This page collects 8 crystals of space group Cm together with their formation energy and volume per atom, which we calculated with r2SCAN using VASP.

| crystal | formation energy (eV/atom) | volume per atom (Å³) |
|---|---|---|
| In8CdHgSb8Se2 | -0.28 | 34.2 |
| Zn3HgTe4 | -0.45 | 30.2 |
| SiSn7 | 0.08 | 33.1 |
| YScIn4N6 | -0.70 | 15.8 |
| YSc2Ga3N6 | -1.07 | 11.3 |
| Ta3Nb2VN3 | -1.04 | 12.9 |
| In3SbAsN | -0.03 | 25.4 |
| Si3Ge2Sn3 | 0.19 | 26.0 |

There is a general tendency for the formation energy to be higher in crystals whose volume per atom is larger, with some exceptions. One exception to this is In8CdHgSb8Se2, which has a larger volume per atom than Si3Ge2Sn3 (34.2 Å³ against 26.0 Å³), yet its formation energy of -0.28 eV/atom is lower than the 0.19 eV/atom of Si3Ge2Sn3. Zn3HgTe4 and In3SbAsN also go against the tendency. The volume per atom of Zn3HgTe4 is larger at 30.2 Å³, compared with 25.4 Å³ for In3SbAsN, but its formation energy is lower, -0.45 eV/atom against -0.03 eV/atom. In8CdHgSb8Se2 shows the largest volume per atom in this set, 34.2 Å³, and YSc2Ga3N6 the smallest, 11.3 Å³. Splitting the table helps here: the 4 crystals that contain nitrogen reach a mean volume per atom of 16.4 Å³, and the remaining ones 30.9 Å³.